## Table of bulk moduli for crystals of two elements

I ran PBEsol calculations in the unnamed code for 9 crystals of two elements, and the table gives their bulk moduli. Mean atomic masses are taken from the formulas and are not calculated results.

```json
[
  {"crystal": "HfB2", "structure": "AlB2 type", "mean atomic mass (u)": 67, "bulk modulus (GPa)": 261},
  {"crystal": "ZrRh3", "structure": "Pm-3m", "mean atomic mass (u)": 100, "bulk modulus (GPa)": 238},
  {"crystal": "MoGe2", "structure": "I4/mmm", "mean atomic mass (u)": 80, "bulk modulus (GPa)": 180},
  {"crystal": "RhIn", "structure": "Pm-3m", "mean atomic mass (u)": 109, "bulk modulus (GPa)": 175},
  {"crystal": "GeRh", "structure": "Pnma", "mean atomic mass (u)": 88, "bulk modulus (GPa)": 164},
  {"crystal": "MnPd", "structure": "CsCl type", "mean atomic mass (u)": 81, "bulk modulus (GPa)": 156},
  {"crystal": "AuGa2", "structure": "fluorite", "mean atomic mass (u)": 112, "bulk modulus (GPa)": 87},
  {"crystal": "LaF", "structure": "P6_3/mmc", "mean atomic mass (u)": 79, "bulk modulus (GPa)": 69},
  {"crystal": "LaH2", "structure": "fluorite", "mean atomic mass (u)": 47, "bulk modulus (GPa)": 67}
]
```

Of the crystals in the table, HfB2 has the highest bulk modulus, at 261 GPa, and LaH2 has the lowest bulk modulus, at 67 GPa. I see no clear connection between the bulk modulus and the mean atomic mass of these crystals.